Calculated bulk modulus and elastic constant C33 of crystals of space group R3

The table lists the bulk modulus and elastic constant C33 of 16 crystals of space group R3. All values were calculated with SevenNet-0 in SevenNet 0.13.0.

```
crystal     bulk modulus (GPa)  C33 (GPa)
Si3Ge3N8                   220        432
TaWMoP3                    216        369
ScAl3O6                    203        336
MgZnSi2O6                  178        283
MgZnGe2O6                  164        247
Ti2GaCuO6                  163        211
LaLu2AlO6                  152        210
MgZnSn2O6                  143        194
GaInSn2O6                  140        177
LaScAlBiO6                 124        170
ZnCdSiGeO6                 118        128
In3AsO6                     98        108
ZnCdGeSnO6                  89         70
MgZn5Te6                    41         66
Ga5InSb6                    39         63
KNaBi2O6                    49         54
```

Si3Ge3N8 has the highest elastic constant C33 of the table, 432 GPa. KNaBi2O6 has the lowest, 54 GPa. Crystals with a higher bulk modulus mostly have a higher elastic constant C33 as well. Compare KNaBi2O6 with MgZn5Te6. KNaBi2O6 has the higher bulk modulus of the two, 49 GPa against 41 GPa. Its elastic constant C33 is still lower, 54 GPa against 66 GPa. This pair is an exception. The mean elastic constant C33 is 281 GPa for the 3 crystals that contain silicon. For the rest it is 175 GPa.